Crystals of space group Pbcn, calculated density, shortest interatomic distance and volume per atom

For 6 crystals of space group Pbcn, the density, shortest interatomic distance and volume per atom were calculated with PBEsol. The calculations were run in the unnamed plane-wave code, and the results are collected in the table. Mean atomic masses are taken from the formulas and are not results of the calculations.

| crystal | density (g/cm³) | mean atomic mass (u) | shortest distance (Å) | volume per atom (Å³) |
|---|---|---|---|---|
| MgH2 | 1.48 | 8.77 | 1.90 | 9.8 |
| SiO2 | 4.31 | 20.03 | 1.77 | 7.7 |
| TiO2 | 4.36 | 26.62 | 1.87 | 10.1 |
| Mo2C | 9.25 | 67.97 | 2.08 | 12.2 |
| PbO2 | 9.65 | 79.73 | 2.14 | 13.7 |
| W2C | 17.09 | 126.56 | 2.10 | 12.3 |

Crystals with a larger shortest interatomic distance tend to have a larger volume per atom as well. MgH2 and TiO2 go against this. Although the shortest interatomic distance of MgH2 (1.90 Å) is larger than that of TiO2 (1.87 Å), a smaller volume per atom is obtained for MgH2: 9.8 Å³ against 10.1 Å³. The largest shortest interatomic distance in the table is found for PbO2 (2.14 Å), the smallest for SiO2 (1.77 Å).